Calculated lattice parameter a and Debye temperature of crystals of space group Pa-3

For 15 crystals of space group Pa-3, the lattice parameter a and Debye temperature were calculated with PET-OMat-S, using UPET, and are collected in the table below.

| crystal | a (Å) | elastic Debye temperature (K) |
|---|---|---|
| PtTe2 | 6.68 | 157.11 |
| PdTe2 | 6.69 | 175.99 |
| MoTe2 | 6.74 | 214.55 |
| AlSb | 7.60 | 253.11 |
| SnS2 | 6.40 | 260.33 |
| GaAs | 7.05 | 302.91 |
| RuTe2 | 6.45 | 342.23 |
| PtAs2 | 6.06 | 343.91 |
| NiAs2 | 5.79 | 345.42 |
| AlAs | 7.02 | 364.89 |
| RuSe2 | 6.00 | 415.66 |
| SnO2 | 5.17 | 539.50 |
| RuS2 | 5.65 | 575.46 |
| RuO2 | 4.88 | 671.17 |
| GeO2 | 4.77 | 740.19 |

The lattice parameter a mostly runs against the Debye temperature: crystals with a higher Debye temperature generally show a smaller lattice parameter a. An exception can be seen in AlAs and SnS2. With a Debye temperature of 364.89 K against 260.33 K, AlAs has the higher Debye temperature, and still its lattice parameter a is larger: 7.02 Å against 6.40 Å for SnS2. With 740.19 K, the Debye temperature of GeO2 is the highest in the table. The Debye temperature of PtTe2, 157.11 K, is the lowest.